The data set covers 20 crystals of two elements. For each crystal it gives bulk modulus and phonon-limited resistivity at 300 K, calculated with PBEsol using the unnamed plane-wave code.

```
crystal    structure  bulk modulus (GPa)  resistivity from phonons at 300 K (μΩ cm)
AlRh7          Fm-3m              273.61                                          8
W2C            P-31m              357.78                                         39
SrCd       CsCl type               28.28                                         20
CuSn       NiAs type               92.37                                          5
LiAg       CsCl type               49.54                                          7
V2Pd          P4/nmm              200.79                                         23
NbMo3           P2/m              255.88                                          5
LaPt2    cubic Laves              164.83                                         28
Ti3W5            R32              231.74                                        138
WMo3            P2/m              291.15                                          5
NbMo          P2_1/m              230.33                                          5
VMo3            Immm              262.69                                          5
Nb2Mo3          R-3m              240.28                                          5
Al2Pd          P-62m              130.77                                         24
Al5Pt         I4/mcm              110.19                                         16
MoC          WC type              373.79                                          8
Al5Pd         I4/mcm              100.18                                         14
TaNb3          Fm-3m              188.07                                         15
TaNb7         I4/mmm              186.17                                         19
IrMo7           Pm-3              290.41                                         29
```

The bulk modulus ranges from 28.28 GPa for SrCd to 373.79 GPa for MoC. The phonon-limited resistivity at 300 K does not follow the bulk modulus in any clear way here. The 7 crystals that contain molybdenum have a mean bulk modulus of 277.79 GPa. The others have a mean of 162.64 GPa. Compare Ti3W5 with NbMo. Their bulk moduli nearly match, at 231.74 GPa and 230.33 GPa. Their phonon-limited resistivities at 300 K do not, at 138 μΩ cm and 5 μΩ cm.